Using the unnamed code and PBE, I worked out the density, density of states near the Fermi level and mean nearest-neighbour distance of 20 crystals that contain nickel. The results are gathered in the table. No calculation lies behind the mean atomic mass. The formula fixes it.

| crystal | structure | mean atomic mass (u) | density (g/cm³) | DOS within 0.2 eV of the Fermi level (states/eV per atom) | mean nearest-neighbour distance (Å) |
|---|---|---|---|---|---|
| NiCuAg4Sn2 | Pmm2 | 99 | 9.372 | 0.35 | 2.8166 |
| In2NiAg | F-43m | 99 | 8.778 | 0.39 | 2.8981 |
| In2NiCuAg4 | Pmm2 | 98 | 9.464 | 0.40 | 2.8160 |
| FeNiSi4 | R-3m | 38 | 4.802 | 0.42 | 2.3154 |
| Ni3Sn2Sb2 | C2/m | 94 | 8.340 | 0.45 | 2.5959 |
| Zn2Ni2BiAs | P4mm | 89 | 9.121 | 0.47 | 2.5998 |
| TiNiGe2 | Pmn2_1 | 63 | 6.955 | 0.49 | 2.4726 |
| NiAgSnSb | Pmn2_1 | 102 | 8.453 | 0.53 | 2.6750 |
| Al6CoNiRu | P3m1 | 42 | 4.455 | 0.53 | 2.4602 |
| NiPbC | half-Heusler | 93 | 9.612 | 0.59 | 2.4982 |
| GaNi5Hg4 | P4/m | 117 | 12.852 | 0.60 | 2.5912 |
| MnNi2Sn | Heusler | 73 | 8.693 | 0.66 | 2.6234 |
| CoNiW2 | Pmmm | 121 | 15.179 | 0.71 | 2.6463 |
| Mn3FeNi3Pt | P-4m2 | 74 | 9.704 | 0.77 | 2.5680 |
| Mn3Co2Ni | P4/mmm | 57 | 7.914 | 0.78 | 2.4877 |
| Ni3W4 | Fmm2 | 130 | 15.475 | 0.84 | 2.5366 |
| ZnNi3C | Pm-3m | 51 | 7.847 | 0.84 | 2.0419 |
| MgNi3C | Pm-3m | 42 | 6.333 | 0.89 | 2.0675 |
| Ti2NiRu | P4/mmm | 64 | 7.496 | 1.04 | 2.6327 |
| Ni3Sn | R-3m | 74 | 8.558 | 1.37 | 2.5149 |

Crystals with a higher density mostly turn out to have a higher mean atomic mass as well. The tendency does not hold for Mn3FeNi3Pt compared with NiAgSnSb. Although the density of Mn3FeNi3Pt is higher (9.704 g/cm³ against 8.453 g/cm³), its mean atomic mass, 74 u, is lower than the 102 u of NiAgSnSb. Why is NiAgSnSb less dense than Mn3FeNi3Pt when its atoms weigh more? They are spread out more, at 19.99 Å³ per atom compared with 12.66 Å³. Density is simply the mean atomic mass divided by the volume per atom, and here the volume wins. If I sort the table by density, Ni3W4 comes out on top at 15.475 g/cm³ and Al6CoNiRu at the bottom at 4.455 g/cm³.

PBE usually gives volumes slightly larger than measured, and so densities slightly too low.